## Point defects in crystals that contain oxygen, computed maximum atomic spin moment and gap between filled and empty levels

Listed here are 6 point defects in crystals that contain oxygen together with their maximum atomic spin moment and gap between filled and empty levels, each calculated with PBE0@PBE in GPAW 26.7.0. The geometries were not relaxed in these calculations but taken from an earlier relaxation with LDA.

| crystal | crystal structure | defect | max. spin moment of an atom (μB) | gap between filled and empty levels (eV) |
|---|---|---|---|---|
| YClO | P4/nmm | Cl vacancy, cell of 23 atoms | 0.0 | 1.626 |
| Mg2NbAlO6 | R3 | Ge-doped, cell of 40 atoms | 0.2 | 1.457 |
| ZrSiGe2O8 | C2/m | Bi-doped, cell of 48 atoms | 0.2 | 1.733 |
| Si2CO6 | C2 | H interstitial, cell of 37 atoms | 0.3 | 4.447 |
| SiO2 | rutile | 6.25% N | 0.3 | 3.420 |
| Si3GeO8 | C2 | Si vacancy (site 2 of 2), cell of 23 atoms | 0.6 | 3.188 |

The gap between filled and empty levels ranges from 1.457 eV for Ge-doped Mg2NbAlO6 to 4.447 eV for the H interstitial in Si2CO6. Crystals with a larger gap between filled and empty levels tend to have a larger maximum atomic spin moment as well. Comparing the H interstitial in Si2CO6 with the Si vacancy in Si3GeO8 gives a counterexample. The gap between filled and empty levels is larger for the H interstitial in Si2CO6 (4.447 eV against 3.188 eV), while the maximum atomic spin moment is smaller (0.3 μB against 0.6 μB).